Crystals that contain iodine: band gap, maximum zone-centre phonon frequency without LO shift and minimum optical phonon frequency

The table below gives the band gap, maximum zone-centre phonon frequency without LO shift and minimum optical phonon frequency of 8 crystals that contain iodine. All values come from PBEsol calculations carried out in the unnamed plane-wave code.

<table>
<tr><th>crystal</th><th>structure</th><th>band gap (eV)</th><th>max. phonon at Γ, no LO shift (cm⁻¹)</th><th>min. optical phonon at Γ (cm⁻¹)</th></tr>
<tr><td>Tl2SiI5Br</td><td>I4mm</td><td>0.0</td><td>325.2</td><td>-27</td></tr>
<tr><td>Ta2I</td><td>C2/m</td><td>0.0</td><td>179.3</td><td>39</td></tr>
<tr><td>Cs2SiI5Br</td><td>I4mm</td><td>0.2</td><td>310.6</td><td>18</td></tr>
<tr><td>PdPtI4</td><td>Pc</td><td>0.7</td><td>220.1</td><td>32</td></tr>
<tr><td>SrCaPI</td><td>Pmm2</td><td>0.7</td><td>295.4</td><td>33</td></tr>
<tr><td>CsGeI3</td><td>R3m</td><td>0.7</td><td>130.2</td><td>23</td></tr>
<tr><td>AgI</td><td>wurtzite</td><td>1.2</td><td>123.6</td><td>20</td></tr>
<tr><td>Ba2NaTlI6</td><td>P4/mmm</td><td>2.4</td><td>132.9</td><td>-74</td></tr>
</table>

A larger band gap tends to go with a lower maximum zone-centre phonon frequency without LO shift in this table. SrCaPI and Ta2I depart from the trend. With a band gap of 0.7 eV, SrCaPI exceeds Ta2I (0.0 eV), yet the maximum zone-centre phonon frequency without LO shift of SrCaPI, 295.4 cm⁻¹, is higher than that of Ta2I, 179.3 cm⁻¹.

In the table, a negative frequency denotes an imaginary one, and an imaginary frequency indicates that the structure is not stable in this form.